Formation energy and density of crystals of space group Cmm2

Listed below are the formation energy and density of 18 crystals of space group Cmm2. All values were calculated with PBEsol using Quantum ESPRESSO.

```
crystal     formation energy (eV/atom)  density (g/cm³)
TaW                              −0.05           18.321
W3Mo5                             0.00           13.816
IrRuW2O8                         −1.53           10.066
IrW2MoO8                         −1.69            9.895
ZrCo5PtGe6                       −0.38            9.745
W2SiGeO8                         −1.97            8.416
MnFe7B4                          −0.38            7.838
Hf2NbFeO8                        −2.83            7.467
Hf2TiNbO8                        −3.20            7.370
SiGeSn2O8                        −1.94            6.247
In8Te3SeS4                       −0.35            5.815
TiSiSn2O8                        −2.29            5.783
AlGa3Sb2N2                       −0.06            5.731
Ba2CaTi3O9                       −3.22            5.374
Zn3CdSe2S2                       −0.68            4.993
VCu3Se2S2                        −0.55            4.880
Be3CdTe2S2                       −0.52            4.644
AlGa3P2N2                        −0.39            4.448
```

No clear relation between the formation energy and the density is seen in this table. The mean formation energy is −2.90 eV/atom for the 3 crystals that contain titanium and −0.89 eV/atom for all others in the table. W3Mo5 has the highest formation energy of the table, 0.00 eV/atom, and Ba2CaTi3O9 the lowest, −3.22 eV/atom.